Table of crystals of space group Fm-3m with effective hole mass, formation energy and band gap

We calculated the effective hole mass, formation energy and band gap of 8 crystals of space group Fm-3m. The method was PBEsol. The calculations ran in SIESTA. The mean atomic mass is not a result of the calculations. It follows from the formula.

```
crystal     hole mass (mₑ)  formation energy (eV/atom)  band gap (eV)  mean atomic mass (u)
Li2AgSbBr6           0.283                       -0.86            0.6                    72
Na2AgSbBr6           0.288                       -1.01            0.6                    76
K2AgSbBr6            0.301                       -1.23            0.6                    79
Rb2AgSbBr6           0.306                       -1.28            0.7                    88
Cs2AgSbBr6           0.317                       -1.36            0.7                    97
Sr2VAlO6             1.063                       -3.10            1.3                    35
Sr2VGaO6             1.109                       -2.78            1.5                    39
Ag2SnCl6             1.242                       -0.57            1.5                    61
```

Crystals with a larger band gap mostly have a larger effective hole mass as well. No crystal in the table has an effective hole mass above that of Ag2SnCl6, which is 1.242 mₑ. No crystal has one below that of Li2AgSbBr6, which is 0.283 mₑ.